## Lattice parameter c and maximum atomic spin moment of crystals of space group R3m that contain palladium

Calculations with PBEsol in VASP gave the lattice parameter c and maximum atomic spin moment listed here for 9 crystals of space group R3m that contain palladium.

```json
[
  {"crystal": "Ni2PdPt", "c (Å)": 25.257, "max. spin moment of an atom (μB)": 0.78},
  {"crystal": "CoNi2Pd", "c (Å)": 24.603, "max. spin moment of an atom (μB)": 1.78},
  {"crystal": "Co2NiPd2", "c (Å)": 31.310, "max. spin moment of an atom (μB)": 1.78},
  {"crystal": "CoNi2Pd2", "c (Å)": 31.178, "max. spin moment of an atom (μB)": 1.83},
  {"crystal": "MnNi2Pd", "c (Å)": 24.672, "max. spin moment of an atom (μB)": 1.95},
  {"crystal": "CoPdTeO", "c (Å)": 21.541, "max. spin moment of an atom (μB)": 1.99},
  {"crystal": "AlFe4Pd2Bi", "c (Å)": 21.698, "max. spin moment of an atom (μB)": 2.82},
  {"crystal": "Mn2NiPdSb2", "c (Å)": 20.817, "max. spin moment of an atom (μB)": 3.76},
  {"crystal": "Mn2CdPdSb2", "c (Å)": 22.404, "max. spin moment of an atom (μB)": 4.06}
]
```

Mn2CdPdSb2 has the largest maximum atomic spin moment, 4.06 μB, while Ni2PdPt has the smallest, 0.78 μB. Across the table, the maximum atomic spin moment tends to be smaller in crystals whose lattice parameter c is larger.

Compare Mn2CdPdSb2 and CoPdTeO: the lattice parameter c is 22.404 Å for Mn2CdPdSb2 and 21.541 Å for CoPdTeO, while the maximum atomic spin moment is 4.06 μB and 1.99 μB. So the crystal with the larger lattice parameter c here has the larger maximum atomic spin moment. Splitting the table gives a mean maximum atomic spin moment of 3.26 μB for the 3 crystals that contain manganese and 1.83 μB for all others.